Let's start with the table. It holds the defect formation energy and outward shift of the neighbours of 9 point defects in crystals that contain phosphorus, all computed with r2SCAN+D3(BJ)-ATM in the unnamed plane-wave code.

```
crystal,crystal structure,defect,defect formation energy (eV),mean outward shift of neighbours (Å)
Ga2AsP,Pm,"P vacancy (site 2 of 3), cell of 23 atoms",3.64,-0.10
Cu4SnP10,R3m,"Cu vacancy (3-fold site), cell of 29 atoms",1.56,-0.09
Ga4B2SbP5,P3m1,"P-on-B antisite (site 2 of 2), cell of 36 atoms",0.20,0.02
AlP,wurtzite,"P-on-Al antisite, cell of 48 atoms",1.95,0.04
Y3Sc2InP6,P3m1,"Y vacancy (site 3 of 3), cell of 47 atoms",6.81,0.04
BaCdPF,P4/nmm,"F vacancy, cell of 31 atoms",6.76,0.10
ZrPCl,P3m1,"Cl vacancy, +2.4% biaxial strain in the (0001) plane, cell of 26 atoms",4.19,0.12
Al2In2AsP3,Amm2,"As-on-Al antisite (next to 4 P), cell of 32 atoms",2.96,0.14
AlIn3P4,P-43m,"In-on-Al antisite, cell of 32 atoms",0.70,0.15
```

If you look for a relation between the defect formation energy and the outward shift of the neighbours here, you won't find a clear one. The 3 crystals that contain indium have a mean outward shift of the neighbours of 0.11 Å. For the rest, the mean is 0.01 Å. Of all the crystals here, the In-on-Al antisite in AlIn3P4 has the largest outward shift of the neighbours, at 0.15 Å, and the P vacancy in Ga2AsP has the smallest, at −0.10 Å.

Each defect is neutral, and its energy is given for atoms exchanged with the pure elements.